### Exercise on crystals that contain copper: net spin moment per atom and degree of spin polarisation near the Fermi level

For this exercise we calculated the net spin moment per atom and degree of spin polarisation near the Fermi level of 9 crystals that contain copper with LAK, using VASP, and collected the results in the table. Keep in mind that the geometries come from a PBE relaxation carried out beforehand. Mind that the mean atomic mass was not calculated in the same sense as the other columns: it is fixed by the chemical formula.

```
crystal      structure  net moment per atom (μB)  degree of spin polarisation (%)  mean atomic mass (u)
Cs2Cu2I3Cl3         Cm                     0.173                            35.56                  88.0
TiAlNiCu          P4mm                     0.300                            18.79                  49.3
PrCu3C2         P6/mmm                     0.373                            37.94                  59.3
CoCuHg2         P4/mmm                     0.441                            60.25                 130.9
CoCuPt            I4mm                     0.768                            34.56                 105.9
MnCuSe2           R-3m                     1.000                            98.68                  69.1
MnCuS2            R-3m                     1.000                            99.98                  45.7
MnCuTe2           R-3m                     1.008                            79.38                  93.4
Fe2NiCu           P3m1                     1.578                            61.06                  58.5
```

Crystals with a higher degree of spin polarisation near the Fermi level mostly have a larger net spin moment per atom as well, although this is a tendency rather than a strict rule. MnCuS2 and Fe2NiCu go against this. The degree of spin polarisation near the Fermi level is higher for MnCuS2 (99.98 %) than for Fe2NiCu (61.06 %), whereas the net spin moment per atom of MnCuS2, 1.000 μB, is smaller than that of Fe2NiCu, 1.578 μB. Consider MnCuS2 99.98 %, MnCuSe2 98.68 %, MnCuTe2 79.38 %. Only one element changes, down a group, and the degree of spin polarisation near the Fermi level goes down at every step. The 3 crystals that contain manganese have a mean degree of spin polarisation near the Fermi level of 92.68 %, the others one of 41.36 %.